The table below lists the distance to the site's neighbours and change in volume per atom of 7 point defects in crystals that contain germanium, calculated with PBE in the unnamed plane-wave code.

```json
[
  {"crystal": "SiGeSnN4", "crystal structure": "P2_1/m", "defect": "25% B", "mean distance to neighbours (Å)": 1.6180, "change in volume (%)": -4.06},
  {"crystal": "Si2GeC", "crystal structure": "Pmc2_1", "defect": "12.5% P", "mean distance to neighbours (Å)": 2.3252, "change in volume (%)": -0.68},
  {"crystal": "Ge", "crystal structure": "diamond", "defect": "3.12% P", "mean distance to neighbours (Å)": 2.4632, "change in volume (%)": 0.37},
  {"crystal": "SiGe11", "crystal structure": "Cm", "defect": "As-doped, cell of 24 atoms", "mean distance to neighbours (Å)": 2.5450, "change in volume (%)": 1.31},
  {"crystal": "Ge7Sn", "crystal structure": "Amm2", "defect": "3.57% As", "mean distance to neighbours (Å)": 2.5825, "change in volume (%)": 0.94},
  {"crystal": "CdGeAs2", "crystal structure": "Amm2", "defect": "Sb-doped, cell of 32 atoms", "mean distance to neighbours (Å)": 2.7117, "change in volume (%)": 1.89},
  {"crystal": "Si4GeSn3", "crystal structure": "P2", "defect": "6.25% Bi", "mean distance to neighbours (Å)": 2.8256, "change in volume (%)": 2.94}
]
```

The crystals Si4GeSn3 with 6.25% Bi and SiGeSnN4 with 25% B mark the two ends of the range in distance to the site's neighbours, with 2.8256 Å and 1.6180 Å, respectively. In general, the distance to the site's neighbours is larger where the change in volume per atom is larger. The trend does not hold for all pairs. The change in volume per atom of As-doped SiGe11 is larger than that of Ge7Sn with 3.57% As (1.31 % against 0.94 %), but its distance to the site's neighbours is smaller (2.5450 Å against 2.5825 Å).